# Computed density and volume per atom for a set of crystals of space group I4/mmm that contain silicon

For 7 crystals of space group I4/mmm that contain silicon, the density and volume per atom were calculated with PBE, using CP2K 2026.2, and are listed below.

```
crystal	density (g/cm³)	volume per atom (Å³)
CoNi2Si6	4.8	13.13
CoPd2Si6	5.4	15.05
Co4NiSi10	4.9	12.89
LuOs2Si2	12.4	16.42
CoPt2Si6	7.5	15.09
LaCo2Si2	6.4	16.21
CaPd2Si2	5.8	17.85
```

The volume per atom is largest for CaPd2Si2, at 17.85 Å³, and smallest for Co4NiSi10, at 12.89 Å³. As a tendency, the crystals with the higher densities also have the larger volumes per atom. CoPt2Si6 and CaPd2Si2 depart from this tendency. The density of CoPt2Si6 is higher (7.5 g/cm³ against 5.8 g/cm³), but its volume per atom is smaller (15.09 Å³ against 17.85 Å³). Density in g/cm³ is 1.6605 times the ratio of mean atomic mass, in u, to volume per atom, in Å³. Along CoNi2Si6 13.13 Å³, CoPd2Si6 15.05 Å³, CoPt2Si6 15.09 Å³, only one element changes, each time to the next heavier member of its group, and the volume per atom grows with every step.